**Calculated mean nearest-neighbour distance and formation energy of crystals of space group P4mm**

For 11 crystals of space group P4mm, the table gives the mean nearest-neighbour distance and formation energy as obtained from rSCAN calculations carried out with VASP 6.6.1. No calculation enters the mean atomic mass. It follows from the formula of each crystal.

```
crystal    mean nearest-neighbour distance (Å)  formation energy (eV/atom)  mean atomic mass (u)
CuPtIrRu                                  2.64                     -0.0487                137.98
AlCuIrRu                                  2.53                     -0.2092                 95.95
HfPbO3                                    2.14                     -2.8625                 86.74
HfSnPb2O6                                 2.13                     -2.2884                 80.76
Cs2Na2TeS                                 3.18                     -1.2034                 78.58
HfTiPb2O6                                 2.04                     -2.7504                 73.68
NbSnPb2O6                                 2.10                     -1.8916                 72.20
ZrSnPb2O6                                 2.13                     -2.2366                 72.03
Ba2TiSnO6                                 2.14                     -2.9934                 53.72
ZrSnO3                                    2.09                     -2.6629                 51.59
BaTiO3                                    2.10                     -3.4220                 46.64
```

Of the crystals listed, CuPtIrRu has the highest formation energy, -0.0487 eV/atom, and BaTiO3 the lowest, -3.4220 eV/atom. On the whole, the mean atomic mass is higher where the formation energy is higher. An exception is found in NbSnPb2O6 and HfPbO3, where the crystal with the higher formation energy, NbSnPb2O6 (-1.8916 eV/atom against -2.8625 eV/atom), has the lower mean atomic mass, 72.20 u against 86.74 u. The 8 crystals that contain oxygen have a mean formation energy of -2.6385 eV/atom, compared with -0.4871 eV/atom for the rest.